Electron affinity and minimum direct gap for a set of films with (010) faces

Below are the electron affinity and minimum direct gap of 11 films with (010) faces. All values were calculated with r2SCAN+rVV10, using VASP 6.6.1. The geometries come from an earlier relaxation with PBEsol.

| crystal | crystal structure | film | electron affinity (eV) | minimum direct gap (eV) |
|---|---|---|---|---|
| Sc2S3(010) | C2/m | 16.4 Å | 4.3 | 1.477 |
| Ge3TeSeS(010) | Cm | 7.9 Å | 4.1 | 1.040 |
| Ge4SnTe5(010) | Cm | 8.4 Å | 4.0 | 0.691 |
| Al3InBi3As(010) | Cm | 8.9 Å | 3.9 | 1.173 |
| AlGaInN3(010) | Cm | 14.7 Å | 3.8 | 1.597 |
| MgCd2Te3(010) | Imm2 | 20.6 Å | 3.8 | 1.987 |
| CsI3(010) | Pnma | 10.2 Å | 3.8 | 2.086 |
| AlGaInP3(010) | Imm2 | 4.0 Å | 3.7 | 2.028 |
| LiHC2O2(010) | P-1 | 14.1 Å | 3.2 | 3.417 |
| BaSrSn2S4(010) | – | 12 Å, Sr at the surface | 2.1 | 2.100 |
| BaSnS2(010) | – | 12 Å, Ba at the surface | 1.8 | 2.195 |

The electron affinity tends to fall as the minimum direct gap rises. Compare Sc2S3(010) with Ge4SnTe5(010): the minimum direct gap is 1.477 eV and 0.691 eV, so Sc2S3(010) has the larger minimum direct gap. The electron affinity of Sc2S3(010) (4.3 eV) is nevertheless larger than that of Ge4SnTe5(010) (4.0 eV).